Crystals that contain cadmium: calculated formation energy, mean nearest-neighbour distance and density

Using SevenNet, I obtained the formation energy, mean nearest-neighbour distance and density of 8 crystals that contain cadmium at the SevenNet-l3i5 level. These calculated values are listed in the table. The mean atomic mass follows from the formula and does not depend on the calculations.

| crystal | structure | formation energy (eV/atom) | mean nearest-neighbour distance (Å) | density (g/cm³) | mean atomic mass (u) |
|---|---|---|---|---|---|
| Cd2AuPtPb2 | F222 | -0.165 | 2.947 | 11.8 | 171.88 |
| Cd3PbTe2Se2 | Pm | -0.480 | 2.786 | 5.6 | 119.70 |
| CdSnTeSe | R3m | -0.363 | 2.985 | 6.5 | 109.42 |
| Cd3TeSe2 | Imm2 | -0.569 | 2.720 | 5.4 | 103.80 |
| Cd5TeSe2S2 | Imm2 | -0.592 | 2.636 | 5.1 | 91.17 |
| GaInCdSe4 | I-4 | -0.606 | 2.518 | 5.1 | 87.55 |
| GaCd4CuO6 | P2/m | -0.987 | 2.122 | 7.4 | 56.58 |
| GaInCd3O6 | R3m | -1.175 | 2.172 | 6.2 | 56.16 |

I find the largest mean nearest-neighbour distance for CdSnTeSe (2.985 Å) and the smallest mean nearest-neighbour distance for GaCd4CuO6 (2.122 Å). As a rule, though not without exception, a crystal with a higher formation energy also has a larger mean nearest-neighbour distance here. An exception is Cd2AuPtPb2: its formation energy of -0.165 eV/atom is higher than that of CdSnTeSe (-0.363 eV/atom), but its mean nearest-neighbour distance is smaller, 2.947 Å compared with 2.985 Å.

Calculations of this kind do not show whether all of these crystals can be made, and some of them exist only on paper.